# Crystals that contain silver and their band gaps

Below you'll find the band gaps of 9 crystals that contain silver. Everything was calculated in VASP 6.6.1 at the revTPSS level. All structures had already been relaxed with HSE06 before these calculations. The mean atomic mass is fixed by the formula alone and isn't an output of the calculations.

```
crystal            mean atomic mass (u)  band gap (eV)
ZnCuAgSiS4 (I-4)                   49.1          1.240
CuAgHgSiS4 (I-4)                   66.0          0.489
Ba2AgSbO6 (I4/m)                   60.0          1.049
MgInAgSe3 (Cm)                     80.7          0.409
Ag2SiSe3 (Cmc2_1)                  80.1          0.742
LaAlAg2O4 (C2/m)                   55.7          1.459
Ag2GeS3 (Cmc2_1)                   64.1          0.770
InCoAgSe3 (Cm)                     86.4          0.179
MgCuAgSiS4 (I-4)                   44.0          1.603
```

Crystals with a higher mean atomic mass mostly have a smaller band gap. It doesn't hold for Ag2SiSe3 compared with CuAgHgSiS4. Its mean atomic mass is higher (80.1 u against 66.0 u), yet its band gap, at 0.742 eV, is larger than that of CuAgHgSiS4, at 0.489 eV. MgCuAgSiS4 has the largest band gap here, 1.603 eV. At the other end is InCoAgSe3, with 0.179 eV.